# Germanium vacancies in crystals that contain nitrogen, computed maximum gap near the Fermi level and defect formation energy

Calculated maximum gap near the Fermi level and defect formation energy for 8 germanium vacancies in crystals that contain nitrogen follow. Method: PBE, program: Quantum ESPRESSO.

```
crystal     crystal structure                                      defect  max. gap near the Fermi level (eV)  defect formation energy (eV)
Si2GeN4                    Pm  Ge vacancy (site 1 of 2), cell of 27 atoms                                2.61                           8.4
Zr3Ge3N8                   C2  Ge vacancy (site 2 of 2), cell of 27 atoms                                0.96                           4.5
SiGe5N8                   I-4  Ge vacancy (site 2 of 2), cell of 27 atoms                                1.03                           7.6
Si5Ge7N16                  P1  Ge vacancy (site 6 of 7), cell of 27 atoms                                2.48                           8.0
Si2Ge3SnN8                 Pm  Ge vacancy (site 3 of 3), cell of 27 atoms                                0.99                           8.3
Ge2SiN4                 I-42d                Ge vacancy, cell of 27 atoms                                1.54                           7.8
Si3Ge3N8                   Pm  Ge vacancy (site 2 of 3), cell of 27 atoms                                2.33                           8.8
Ge3N4                   I-43d                Ge vacancy, cell of 27 atoms                                0.65                           7.5
```

A larger maximum gap near the Fermi level generally goes with a higher defect formation energy, though not in every case. An exception: the Ge vacancy in Ge2SiN4 has a larger maximum gap near the Fermi level than the Ge vacancy in Si2Ge3SnN8 (1.54 eV, 0.99 eV), while its defect formation energy of 7.8 eV is lower than the 8.3 eV of the Ge vacancy in Si2Ge3SnN8. Of all entries, the Ge vacancy in Si3Ge3N8 shows the highest defect formation energy (8.8 eV) and the Ge vacancy in Zr3Ge3N8 the lowest (4.5 eV).